We calculated the maximum shift of a host atom, density of states near the Fermi level and defect formation energy of 8 point defects in crystals that contain niobium with PBEsol. The calculations were run in VASP 6.6.1. The results are in the table.

| crystal | crystal structure | defect | max. shift of a host atom (Å) | DOS within 0.4 eV of the Fermi level (states/eV per atom) | defect formation energy (eV) |
|---|---|---|---|---|---|
| NbCo2 | cubic Laves | Nb-on-Co antisite, cell of 24 atoms | 0.113 | 1.380 | 1.4 |
| Ti2TaNbRu4 | R-3m | Ti-on-Nb antisite, cell of 32 atoms | 0.030 | 1.014 | -1.3 |
| NbIrRu2 | P4/mmm | Ru-on-Ir antisite, cell of 32 atoms | 0.010 | 0.909 | 0.8 |
| NbS | NiAs type | C interstitial, cell of 37 atoms | 0.712 | 0.562 | 3.1 |
| Nb2AsC | P6_3/mmc | C vacancy, cell of 31 atoms | 0.039 | 0.359 | 1.9 |
| NbC | I4/mmm | O interstitial, −0.8% biaxial strain in the (001) plane, cell of 33 atoms | 0.289 | 0.331 | 2.1 |
| TiNbMoSi6 | P2 | Ti vacancy, cell of 35 atoms | 0.137 | 0.310 | 3.8 |
| TaNb3N4 | P-6m2 | H interstitial, cell of 25 atoms | 0.058 | 0.096 | 0.8 |

The largest maximum shift of a host atom belongs to the C interstitial in NbS, with 0.712 Å. The smallest maximum shift of a host atom belongs to the Ru-on-Ir antisite in NbIrRu2, with 0.010 Å. There is a trend in the table. Crystals with a larger maximum shift of a host atom tend to have a higher defect formation energy. The Nb-on-Co antisite in NbCo2 does not fit the trend when compared with the C vacancy in Nb2AsC. It has the larger maximum shift of a host atom of the two (0.113 Å and 0.039 Å). However, its defect formation energy is lower (1.4 eV and 1.9 eV).